Calculated estimated Vickers hardness and volume per atom of crystals of space group Imm2 that contain arsenic

The following table summarises calculated estimated Vickers hardness and volume per atom for 10 crystals of space group Imm2 that contain arsenic, obtained with PET-OMat-S in UPET.

<table>
<tr><th>crystal</th><th>estimated Vickers hardness (GPa)</th><th>volume per atom (Å³)</th></tr>
<tr><td>Ga2InAs3</td><td>5</td><td>25.7</td></tr>
<tr><td>AlGaInAs3</td><td>5</td><td>25.5</td></tr>
<tr><td>Ga3As2P</td><td>6</td><td>22.8</td></tr>
<tr><td>B5Sb3As2</td><td>14</td><td>16.6</td></tr>
<tr><td>B3SbAsP</td><td>16</td><td>14.6</td></tr>
<tr><td>Al2GaAsN2</td><td>11</td><td>14.1</td></tr>
<tr><td>In5AsP3N</td><td>5</td><td>24.6</td></tr>
<tr><td>Ga5As4N</td><td>6</td><td>20.9</td></tr>
<tr><td>Ga2BSb2As</td><td>5</td><td>23.8</td></tr>
<tr><td>GaIn2Sb2As</td><td>3</td><td>31.9</td></tr>
</table>

The volume per atom and the estimated Vickers hardness broadly move in opposite directions. Where the volume per atom is larger, the estimated Vickers hardness is usually lower. The trend does not hold for every pair. For B5Sb3As2 the volume per atom is 16.6 Å³, larger than the 14.1 Å³ of Al2GaAsN2, but the estimated Vickers hardness of B5Sb3As2 is 14 GPa, which is higher than the 11 GPa found for Al2GaAsN2.

For the 4 crystals that contain indium, the volume per atom averages 26.9 Å³. The remaining entries average 18.8 Å³. The volume per atom ranges from 14.1 Å³ for Al2GaAsN2 to 31.9 Å³ for GaIn2Sb2As.